I calculated the density and volume per atom of 20 crystals that contain phosphorus with PET-OMat-S, using UPET, and collect the results in the table below. I obtained the mean atomic mass from the chemical formula alone, not from the calculations.

```
crystal	density (g/cm³)	mean atomic mass (u)	volume per atom (Å³)
MnNiP (P-62m)	7.07	48.2	11.3
CrNiP (P-62m)	6.71	47.2	11.7
ScPb2PO6 (P4/mmm)	7.85	58.6	12.4
Al2Ga2PN3 (P3m1)	4.23	33.3	13.1
Al3PN2 (P3m1)	2.89	23.3	13.4
CaFePF (P4/nmm)	4.06	36.5	14.9
CeIr2P2 (P4/nmm)	11.73	117.3	16.6
Ga4AsPN2 (Pm)	5.12	51.6	16.7
Ga6AsP3N2 (P1)	4.81	51.2	17.7
Cu3P (ReO3 type)	4.44	55.4	20.7
Al2GaP3 (Cm)	2.87	36.1	20.9
Zn3TlAs2P (P-6m2)	6.17	83.0	22.4
Zn2GeSbP (P4mm)	5.27	71.2	22.5
AlInP2 (Pmn2_1)	3.61	50.9	23.4
Ga2In2SbP3 (Cm)	4.71	73.0	25.7
In2BSbP2 (I4mm)	4.49	70.7	26.1
AlIn3As2P2 (Amm2)	4.59	72.9	26.4
GaIn4As4P (R3m)	5.13	86.0	27.8
Ga6Sb5P (Pmm2)	5.17	88.2	28.3
AgBiP2Se6 (P2_1)	4.80	85.3	29.5
```

I find the largest volume per atom for AgBiP2Se6 (29.5 Å³) and the smallest volume per atom for MnNiP (11.3 Å³). On the whole, the mean atomic mass rises with the volume per atom: where the volume per atom is larger, the mean atomic mass is mostly higher too. The trend breaks down for Al2GaP3 relative to ScPb2PO6. Its volume per atom is larger, at 20.9 Å³ against 12.4 Å³, but its mean atomic mass is lower, at 36.1 u against 58.6 u. A similar volume per atom does not imply a similar mean atomic mass here. The volume per atom of CeIr2P2 is 16.6 Å³ and that of Ga4AsPN2 is 16.7 Å³, but their mean atomic masses are 117.3 u and 51.6 u.